The table lists Debye temperature and shear modulus for 8 crystals of three elements, calculated at the PBEsol+D3(BJ) level with GPAW 26.7.0.

| crystal | elastic Debye temperature (K) | shear modulus (GPa) |
|---|---|---|
| B12AsP (R3m) | 1204 | 183.6 |
| GaAl3N4 (P-43m) | 795 | 112.1 |
| B2SbAs (P-4m2) | 560 | 106.7 |
| GaBP2 (P3m1) | 600 | 78.7 |
| GaInN2 (P-4m2) | 460 | 71.0 |
| GaInSe2 (P4/mmm) | 230 | 24.2 |
| TlCuS2 (P-4m2) | 219 | 21.2 |
| Hg2SeS (P-4m2) | 141 | 12.5 |

The Debye temperature tends to follow the shear modulus: a higher shear modulus usually comes with a higher Debye temperature. B2SbAs and GaBP2 go against this tendency: B2SbAs has the higher shear modulus (106.7 GPa against 78.7 GPa), yet its Debye temperature is lower (560 K against 600 K). For the 3 crystals that contain boron, the mean shear modulus comes to 123.0 GPa, while the other crystals give 48.2 GPa. The shear moduli span 12.5 GPa (Hg2SeS) to 183.6 GPa (B12AsP).